The table lists the Poisson's ratio and linear thermal expansion coefficient at 300 K of 15 crystals of space group P4/mmm that contain iridium, calculated with PET-OMAD-S in UPET.

| crystal | Poisson's ratio | linear thermal expansion at 300 K (×10⁻⁶/K) |
|---|---|---|
| NbIr | 0.337 | 8.53 |
| TaCu2Ir | 0.360 | 17.16 |
| Y2CuIr | 0.328 | 11.56 |
| TaCo2Ir | 0.262 | 6.00 |
| PtIr | 0.292 | 6.66 |
| CuIr | 0.343 | 12.67 |
| TiZnIr2 | 0.359 | 9.58 |
| PdIr | 0.301 | 10.31 |
| Al2RhIr | 0.281 | 8.82 |
| AlCuIr2 | 0.311 | 9.68 |
| IrRu | 0.203 | 6.56 |
| Al2CuIr | 0.314 | 12.79 |
| ScAlIr2 | 0.283 | 7.66 |
| NiIrSi4 | 0.359 | 9.11 |
| Hg2Ir | 0.325 | 8.63 |

The highest Poisson's ratio in the table belongs to TaCu2Ir, at 0.360, and the lowest to IrRu, at 0.203. Where the Poisson's ratio is higher, the linear thermal expansion coefficient at 300 K is mostly larger too. Compare NiIrSi4 and Al2CuIr: the Poisson's ratio is 0.359 for NiIrSi4 and 0.314 for Al2CuIr, while the linear thermal expansion coefficient at 300 K is 9.11 ×10⁻⁶/K and 12.79 ×10⁻⁶/K. So the crystal with the higher Poisson's ratio here has the smaller linear thermal expansion coefficient at 300 K. The Poisson's ratio hardly differs between TaCu2Ir (0.360) and NiIrSi4 (0.359), while the linear thermal expansion coefficient at 300 K does: 17.16 ×10⁻⁶/K against 9.11 ×10⁻⁶/K.